# Crystals that contain silicon: band gaps

The band gaps of 7 crystals that contain silicon were calculated with PBE+D3(BJ) in SIESTA 5.4.2, and the results are collected in the following table. The calculations were performed on structures relaxed beforehand with r2SCAN. The mean atomic mass is not a result of the calculations but follows directly from the chemical formula.

| crystal | structure | mean atomic mass (u) | band gap (eV) |
|---|---|---|---|
| SiO2 | rutile | 20.0 | 5.44 |
| SiO2 | I4/mmm | 20.0 | 6.91 |
| SrSi2 | P4_332 | 47.9 | 0.00 |
| Si3Ge2SnN8 | C2 | 32.9 | 2.42 |
| SnSiO4 | Pmn2_1 | 35.1 | 1.89 |
| MgZnSiO4 | Imma | 26.0 | 3.27 |
| CaMgSi2O6 | C2/c | 21.7 | 5.23 |

The band gap ranges from 0.00 eV for SrSi2 to 6.91 eV for SiO2 (I4/mmm). Band gap and mean atomic mass are negatively correlated in this set: crystals whose band gap is larger mostly have a lower mean atomic mass.